Here we have 9 crystals that contain zirconium. Their band gaps were computed with PBEsol, using VASP. Before these calculations, the crystal structures were relaxed with a different method, PBE. The formula alone gives the mean atomic mass, so that column does not depend on the calculations. Measured band gaps are usually larger than those from PBEsol.

```
crystal            mean atomic mass (u)  band gap (eV)
ZrTi3S8 (Cmmm)                       41           0.00
ZrTi3N4 (C2/m)                       36           0.00
Zr2NbCN2 (Immm)                      53           0.00
ZrHfTi2N4 (R-3m)                     53           0.00
ZrHfSe4 (Pmmn)                       98           0.20
Zr2HfTiS8 (P-4m2)                    55           0.30
ZrSn3S8 (R-3m)                       59           0.57
Zr3HfS8 (P-4m2)                      59           0.79
ZrTa2HgO8 (Cm)                       65           1.66
```

On the whole, the band gap follows the mean atomic mass: a crystal with a higher mean atomic mass usually has a larger band gap. Look at ZrHfSe4 and Zr3HfS8 to see that the rule is not strict: ZrHfSe4 has a higher mean atomic mass (98 u against 59 u), but a smaller band gap (0.20 eV against 0.79 eV). The 3 crystals that contain nitrogen have a mean band gap of 0.00 eV, and the others one of 0.59 eV.